Crystals of three elements: calculated band gaps

For 10 crystals of three elements, we calculated the band gaps with LDA, using GPAW 26.7.0. The results are collected in the table below. The calculations start from structures that had been relaxed with r2SCAN. The mean atomic mass in the table is not a result of the calculations but follows directly from the formula.

```
crystal  structure  band gap (eV)  mean atomic mass (u)
SrTiO3        Imma           1.83                    37
AuSi2N3     Cmc2_1           1.77                    49
HfGeO4      P6_3mc           4.49                    53
TaAlS4      I4_1md           0.00                    56
MgCd5S6         Cm           1.14                    65
ZnGeAs2        R3m           0.00                    72
CuBiO2        Pma2           0.95                    76
Ta3VC4       Pm-3m           0.00                    80
NbMoAs4       P2/m           0.00                    81
Ta2NbN3       P3m1           0.00                    83
```

Averaged over the 3 crystals that contain oxygen, the band gap is 2.42 eV. For the remaining crystals, the average is 0.42 eV. The band gap and the mean atomic mass broadly move in opposite directions: a larger band gap usually goes with a lower mean atomic mass. An example that departs from the trend is CuBiO2. Its band gap of 0.95 eV lies above the 0.00 eV of TaAlS4, yet its mean atomic mass is higher: 76 u against 56 u.